Work function, surface energy and mean nearest-neighbour distance of films that contain sulfur

The table below covers 9 films that contain sulfur and gives the work function, surface energy and mean nearest-neighbour distance of each. PBE calculations in GPAW supply every value.

| crystal | crystal structure | film | work function (eV) | surface energy (J/m²) | mean nearest-neighbour distance (Å) |
|---|---|---|---|---|---|
| Al2CS(11-20) | R-3m | 8.0 Å | 4.765 | 1.508 | 2.1127 |
| TaInS2(11-20) | P-6m2 | 8.3 Å | 4.152 | 1.091 | 2.5500 |
| CeAsS(100) | P4/nmm | 3.9 Å | 4.241 | 0.660 | 2.6538 |
| CrCuS2(11-20) | R3m | 5.3 Å | 5.034 | 0.620 | 2.2632 |
| K2Ge2CS(11-20) | P3m1 | 5.2 Å | 1.500 | −0.148 | 2.3915 |
| HfTiS4(010) | Pc | 6.0 Å | 5.604 | 0.294 | 2.4041 |
| InS(010) | Pnnm | 10.7 Å | 4.263 | 0.727 | 2.5785 |
| Cd2SeS(11-20) | R-3m | 6.0 Å | 5.029 | 0.606 | 2.7268 |
| VS(100) | Pnma | 11.7 Å | 4.973 | 1.004 | 2.3216 |

At 5.604 eV, the work function of HfTiS4(010) is the largest in the table. K2Ge2CS(11-20) sits at the other end with 1.500 eV. In these data, the work function does not follow the surface energy in any clear way.